Crystals that contain vanadium: calculated density of states near the Fermi level, maximum atomic spin moment and degree of spin polarisation near the Fermi level

Below we give the density of states near the Fermi level, maximum atomic spin moment and degree of spin polarisation near the Fermi level for 8 crystals that contain vanadium, as calculated with RPBE in GPAW 26.7.0. The geometries stem from an earlier relaxation at the PBEsol level. We obtain the mean atomic mass from the chemical formula, not from the calculations.

| crystal | structure | DOS within 0.2 eV of the Fermi level (states/eV per atom) | max. spin moment of an atom (μB) | mean atomic mass (u) | degree of spin polarisation (%) |
|---|---|---|---|---|---|
| VCuTeSe | Pmm2 | 0.405 | 1.95 | 80.3 | 99.98 |
| Sr2TiVTe6 | P-3m1 | 0.805 | 1.27 | 104.0 | 39.82 |
| VCuSeS | Pmm2 | 0.359 | 1.86 | 56.4 | 99.98 |
| Hf2TiVN4 | Cmmm | 0.397 | 1.38 | 64.0 | 6.27 |
| VGe3 | Pm-3n | 0.554 | 1.41 | 67.2 | 34.45 |
| VAgTe2 | R-3m | 0.872 | 1.98 | 103.5 | 90.90 |
| VCuSeO | Pmm2 | 0.549 | 1.71 | 52.4 | 67.51 |
| ZrVCN | P3m1 | 0.773 | 0.20 | 42.0 | 6.79 |

VAgTe2 has the largest maximum atomic spin moment in the table (1.98 μB), and ZrVCN has the smallest maximum atomic spin moment (0.20 μB). A larger maximum atomic spin moment mostly goes with a higher degree of spin polarisation near the Fermi level in this set. The trend does not hold for VAgTe2 and VCuSeS. Although the maximum atomic spin moment of VAgTe2 is larger (1.98 μB against 1.86 μB), its degree of spin polarisation near the Fermi level is lower (90.90 % against 99.98 %). The 3 crystals that contain selenium have a mean maximum atomic spin moment of 1.84 μB, and the remaining ones a mean maximum atomic spin moment of 1.25 μB. Whether all of these crystals can be prepared remains open from such calculations, since some exist only on paper.